Films with (010) faces: density of states near the Fermi level, surface energy and mean nearest-neighbour distance

Listed here are 10 films with (010) faces together with their density of states near the Fermi level, surface energy and mean nearest-neighbour distance, each calculated with PBE in GPAW 26.7.0.

```json
[
  {"crystal": "FeCoB2(010)", "crystal structure": "Amm2", "film": "7.2 Å", "DOS within 0.2 eV of the Fermi level (states/eV per atom)": 0.889, "surface energy (J/m²)": 3.2, "mean nearest-neighbour distance (Å)": 1.9388},
  {"crystal": "WMoC(010)", "crystal structure": "Pna2_1", "film": "9.1 Å", "DOS within 0.2 eV of the Fermi level (states/eV per atom)": 0.608, "surface energy (J/m²)": 3.1, "mean nearest-neighbour distance (Å)": 2.0798},
  {"crystal": "HfTi2N3(010)", "crystal structure": "Immm", "film": "4.4 Å", "DOS within 0.2 eV of the Fermi level (states/eV per atom)": 0.590, "surface energy (J/m²)": 1.4, "mean nearest-neighbour distance (Å)": 2.1119},
  {"crystal": "Ni2SiGe(010)", "crystal structure": "Pmn2_1", "film": "16.2 Å", "DOS within 0.2 eV of the Fermi level (states/eV per atom)": 0.446, "surface energy (J/m²)": 1.6, "mean nearest-neighbour distance (Å)": 2.3267},
  {"crystal": "NiGe(010)", "crystal structure": "Pmmn", "film": "10.1 Å", "DOS within 0.2 eV of the Fermi level (states/eV per atom)": 0.410, "surface energy (J/m²)": 1.1, "mean nearest-neighbour distance (Å)": 2.3819},
  {"crystal": "TiSi(010)", "crystal structure": "Pnma", "film": "3.6 Å", "DOS within 0.2 eV of the Fermi level (states/eV per atom)": 0.856, "surface energy (J/m²)": 1.9, "mean nearest-neighbour distance (Å)": 2.4937},
  {"crystal": "TiPtSiGe(010)", "crystal structure": "Pmc2_1", "film": "19.6 Å", "DOS within 0.2 eV of the Fermi level (states/eV per atom)": 0.659, "surface energy (J/m²)": 1.4, "mean nearest-neighbour distance (Å)": 2.5111},
  {"crystal": "W3Si4Ge2(010)", "crystal structure": "Fmm2", "film": "20.8 Å", "DOS within 0.2 eV of the Fermi level (states/eV per atom)": 0.429, "surface energy (J/m²)": 1.9, "mean nearest-neighbour distance (Å)": 2.5888},
  {"crystal": "TiGa6W(010)", "crystal structure": "C2/m", "film": "7.6 Å", "DOS within 0.2 eV of the Fermi level (states/eV per atom)": 0.628, "surface energy (J/m²)": 1.3, "mean nearest-neighbour distance (Å)": 2.6442},
  {"crystal": "Al3Ag(010)", "crystal structure": "C2/m", "film": "5.9 Å", "DOS within 0.2 eV of the Fermi level (states/eV per atom)": 0.615, "surface energy (J/m²)": 0.9, "mean nearest-neighbour distance (Å)": 2.7350}
]
```

The surface energy ranges from 0.9 J/m² for Al3Ag(010) to 3.2 J/m² for FeCoB2(010). On the whole, the mean nearest-neighbour distance is smaller where the surface energy is higher, though the tendency is not strict. TiSi(010) and HfTi2N3(010) run against this tendency. TiSi(010) has the higher surface energy of the two (1.9 J/m² against 1.4 J/m²), yet its mean nearest-neighbour distance is larger (2.4937 Å against 2.1119 Å).